This table gives the mean nearest-neighbour distance and density of 9 crystals of space group Cm. The values are results of calculations with r2SCAN in the unnamed code. The mean atomic mass depends only on the formula. It is therefore not an outcome of the calculations.

| crystal | mean nearest-neighbour distance (Å) | density (g/cm³) | mean atomic mass (u) |
|---|---|---|---|
| Mg2Al3GaO8 | 1.869 | 4.04 | 23 |
| Si3GeC4 | 1.893 | 3.97 | 26 |
| SiGe3C4 | 1.930 | 5.31 | 37 |
| K2TaNbO6 | 2.089 | 5.79 | 45 |
| AlSb | 2.753 | 4.83 | 74 |
| Ga4Sb3As | 2.562 | 5.47 | 90 |
| AlGaInSb3 | 2.688 | 5.15 | 96 |
| Sr2Mg3CdBi2Sb2 | 3.004 | 5.43 | 102 |
| NiPd2Sn4 | 2.689 | 8.99 | 107 |

Among these crystals, the density of NiPd2Sn4 is highest, namely 8.99 g/cm³. That of Si3GeC4 is lowest, namely 3.97 g/cm³. A trend is visible. Crystals with a higher mean atomic mass mostly show a higher density. Not every pair follows this. AlGaInSb3 has a mean atomic mass of 96 u, and K2TaNbO6 one of 45 u. The density of AlGaInSb3 is lower, however, at 5.15 g/cm³ compared with 5.79 g/cm³. AlGaInSb3 has the heavier atoms, yet it is the less dense of the two. The reason is the room its atoms occupy. Its volume per atom is 31.026 Å³, against 12.846 Å³ for K2TaNbO6. Density is mean atomic mass over volume per atom, so the larger volume decides the matter.